Here we consider 8 crystals of space group P-3m1 and report their mean nearest-neighbour distance, transverse speed of sound and bulk modulus, which were calculated at the MACE-MPA-0+D3(BJ) level with MACE 0.3.16. Unlike the other columns, the mean atomic mass is fixed by the formula and needs no calculation.

<table>
<tr><th>crystal</th><th>mean nearest-neighbour distance (Å)</th><th>transverse speed of sound (km/s)</th><th>mean atomic mass (u)</th><th>bulk modulus (GPa)</th></tr>
<tr><td>Ba3Hf2TiO9</td><td>2.21</td><td>3.7</td><td>64.1</td><td>166.48</td></tr>
<tr><td>Ba2SrZrTi2O9</td><td>2.16</td><td>4.2</td><td>46.2</td><td>167.47</td></tr>
<tr><td>Sr3ZrTi2O9</td><td>2.13</td><td>4.4</td><td>39.6</td><td>169.67</td></tr>
<tr><td>BaHfSb2O8</td><td>1.98</td><td>1.8</td><td>57.3</td><td>64.89</td></tr>
<tr><td>LuYAl2O6</td><td>1.93</td><td>3.8</td><td>41.4</td><td>177.87</td></tr>
<tr><td>BaHfAs2O8</td><td>1.83</td><td>2.7</td><td>49.5</td><td>64.90</td></tr>
<tr><td>Mg3ZnSi2O8</td><td>1.78</td><td>3.6</td><td>23.0</td><td>118.61</td></tr>
<tr><td>BaHfP2O8</td><td>1.70</td><td>2.9</td><td>42.1</td><td>68.49</td></tr>
</table>

Of all entries, Sr3ZrTi2O9 shows the highest transverse speed of sound and BaHfSb2O8 the lowest. Crystals with a higher transverse speed of sound tend to have a higher bulk modulus as well. Not every pair follows this pattern. Although Ba2SrZrTi2O9 has a higher transverse speed of sound than LuYAl2O6, 4.2 km/s versus 3.8 km/s, its bulk modulus of 167.47 GPa is lower than that of LuYAl2O6, which is 177.87 GPa.